For 8 crystals of space group P3m1 that contain phosphorus, the table shows volume per atom and elastic constant C12. These are results of PET-OMat-S calculations run in UPET.

```
crystal    volume per atom (Å³)  C12 (GPa)
In3Bi2P                    35.4      23.99
GaTlAsP                    26.1      37.69
In3BSbP3                   24.5      54.22
AlGa5SbP5                  22.2      44.37
In6PN5                     17.5      76.63
B3SbAsP                    14.7      52.47
Ga6PN5                     13.0      81.38
Al6PN5                     11.9      81.80
```

Crystals with a larger volume per atom mostly have a lower elastic constant C12. One exception: In3BSbP3 has a larger volume per atom than AlGa5SbP5, 24.5 Å³ against 22.2 Å³, but a higher elastic constant C12, 54.22 GPa against 44.37 GPa. In the series Al6PN5 81.80 GPa, Ga6PN5 81.38 GPa, In6PN5 76.63 GPa, one element moves down a group and the elastic constant C12 falls at each step. The 3 crystals that contain nitrogen have a mean elastic constant C12 of 79.94 GPa. The others average 42.55 GPa. Of the crystals listed, Al6PN5 has the highest elastic constant C12 (81.80 GPa). The lowest belongs to In3Bi2P (23.99 GPa).